### Change in volume per atom and density of states near the Fermi level in a set of point defects in crystals that contain ruthenium

Here are change in volume per atom and density of states near the Fermi level for 10 point defects in crystals that contain ruthenium. Every value was calculated with PBEsol, using VASP.

```
crystal       crystal structure                                               defect  change in volume (%)  DOS within 0.4 eV of the Fermi level (states/eV per atom)
PtRhRu2                    P3m1                                             6.25% Co                  -0.6                                                      1.237
CoRuSi                    P-62m                           Al-doped, cell of 27 atoms                   0.6                                                      1.108
Ir5Ru3                     Amm2                                             8.33% Cu                  -0.3                                                      0.970
Co5Ru2Si2Ge2               P3m1                                             6.67% Al                   1.0                                                      0.931
Al4RhRu3                  Im-3m                           Pt-doped, cell of 32 atoms                   0.3                                                      0.632
Al2CuRu                    Cmme                           Co-doped, cell of 32 atoms                  -0.3                                                      0.537
Al4CuRu                    I422                           Ni-doped, cell of 24 atoms                   0.1                                                      0.496
YRu2Si2                  I4/mmm                           Hf-doped, cell of 25 atoms                  -1.6                                                      0.496
Nb3RuN4                    P3m1  8.33% Sn, −0.75% biaxial strain in the (0001) plane                   4.5                                                      0.415
Al2RhRu                  P4/mmm                           Cu-doped, cell of 32 atoms                  -0.1                                                      0.325
```

No clear trend links change in volume per atom to density of states near the Fermi level in this set.